# Crystals of space group Imma: calculated mean nearest-neighbour distance and density

The table lists 13 crystals of space group Imma with their mean nearest-neighbour distance and density, calculated with PBEsol in VASP. Only the mean atomic mass is taken from the formula. The other values are calculated.

```
crystal     mean nearest-neighbour distance (Å)  density (g/cm³)  mean atomic mass (u)
ZnCoSiO4                                   1.85              5.3                 30.91
MgF2                                       1.91              1.9                 20.77
NbO2                                       1.93              4.0                 41.63
AlCuSnO4                                   1.97              5.8                 39.03
Mg2TiO4                                    1.97              3.6                 22.92
BaZrGe2O7                                  1.98              6.2                 44.16
Mg2HfO4                                    2.03              5.9                 41.59
Mg2ZrO4                                    2.04              4.1                 29.12
Sc2AlInN4                                  2.17              5.5                 35.97
SnPbO3                                     2.17              9.2                 74.78
Mg3ZnTeSe3                                 2.70              4.9                 62.85
ZrVW                                       2.77             10.6                108.67
Pb4Se3S                                    2.99              8.2                137.22
```

Comparing any two crystals, the one with the larger mean nearest-neighbour distance usually has the higher mean atomic mass too. Mg2ZrO4 and NbO2 go against this tendency: Mg2ZrO4 has the larger mean nearest-neighbour distance (2.04 Å against 1.93 Å), yet its mean atomic mass, 29.12 u, is lower than that of NbO2, 41.63 u.